Results for crystals of three elements: volume per atom, band gap and formation energy

For 15 crystals of three elements, I calculated the volume per atom, band gap and formation energy with LDA in CP2K 2026.2, and the results are in the table below. The average atomic mass column needs no calculation beyond the formula itself.

```
crystal    structure  volume per atom (Å³)  band gap (eV)  mean atomic mass (u)  formation energy (eV/atom)
ZnIn2Se4         I-4                 25.73            0.8                  87.3                       -0.57
MgGeN2         I-42d                 11.46            3.0                  31.2                       -0.88
Al2HgS4          I-4                 21.24            2.2                  54.7                       -0.98
GeCO4          F-43m                 14.51            4.0                  24.8                       -1.22
Al3As2P         Imm2                 21.52            1.4                  43.6                       -0.54
Mg2AsCl          R3m                 25.91            0.0                  39.7                       -0.86
Sb2TeSe2         R3m                 27.44            0.5                 105.8                       -0.20
Zn2HgSe3  I2_12_12_1                 21.32            0.0                  94.7                       -0.39
GaBSb2           R3m                 22.42            0.0                  81.0                        0.28
AlInS3           R3c                 18.87            1.5                  47.6                       -0.96
SiSnSb2          R3m                 33.57            0.0                  97.6                        0.27
Al2PN         Pmn2_1                 14.25            0.2                  24.7                       -0.94
NiSiH6        P4/mmm                  8.05            0.0                  11.6                        0.05
Mo4SeS          P3m1                 15.47            0.0                  82.5                        0.06
Ga2Se3S2          Cm                 22.18            0.9                  62.9                       -0.41
```

Where the band gap is larger, the formation energy tends to be lower. Sb2TeSe2 and Mg2AsCl go the other way. The band gap is 0.5 eV for Sb2TeSe2 and 0.0 eV for Mg2AsCl, so larger for Sb2TeSe2, but the formation energy of Sb2TeSe2 is higher, -0.20 eV/atom against -0.86 eV/atom. Of all the crystals here, GaBSb2 has the highest formation energy (0.28 eV/atom) and GeCO4 the lowest (-1.22 eV/atom). A mean formation energy of 0.12 eV/atom holds for the 3 crystals that contain antimony, compared with -0.64 eV/atom for the others.